## Table of volume per atom and Young's modulus: crystals that contain lead

For 14 crystals that contain lead we have calculated the volume per atom and Young's modulus with PBEsol, and the runs were done in CP2K. The results are tabulated below. Not all of these crystals need exist outside calculations. Some are purely hypothetical, and these results say nothing about whether they can be made.

| crystal | structure | volume per atom (Å³) | Young's modulus (GPa) |
|---|---|---|---|
| ZrPb2O6 | P-3m1 | 12.47 | 152.29 |
| HfPbO3 | cubic perovskite | 13.93 | 246.72 |
| BaSn2PbO6 | Fm-3m | 14.44 | 215.93 |
| CdPb2S3 | P-3m1 | 24.43 | 69.23 |
| SnPbPCl | R3m | 27.28 | 54.49 |
| Pb4SeS3 | Pmmm | 27.57 | 79.87 |
| CdPbTeSe | R3m | 28.53 | 58.33 |
| PbSe | rock salt | 29.54 | 73.19 |
| Pb4TeSeS2 | Pmmm | 29.71 | 71.87 |
| SnPb3 | Cu3Au type | 30.83 | 33.53 |
| Ge2SnPb | P-4m2 | 31.48 | 56.00 |
| LiCuHgPbTe4 | I-4 | 32.48 | 32.78 |
| Ca3La3Pb2 | R-3m | 32.77 | 53.82 |
| PbTe | rock salt | 34.82 | 65.76 |

There is a general tendency in the table for a larger volume per atom to go with a lower Young's modulus, although it does not hold for every pair. Pb4TeSeS2 goes against this: its volume per atom is larger than that of SnPbPCl (29.71 Å³ against 27.28 Å³), yet its Young's modulus is higher (71.87 GPa against 54.49 GPa). Splitting the table, the 3 crystals that contain oxygen average 204.98 GPa in Young's modulus, and the rest average 58.99 GPa. Young's modulus runs from 32.78 GPa for LiCuHgPbTe4 up to 246.72 GPa for HfPbO3.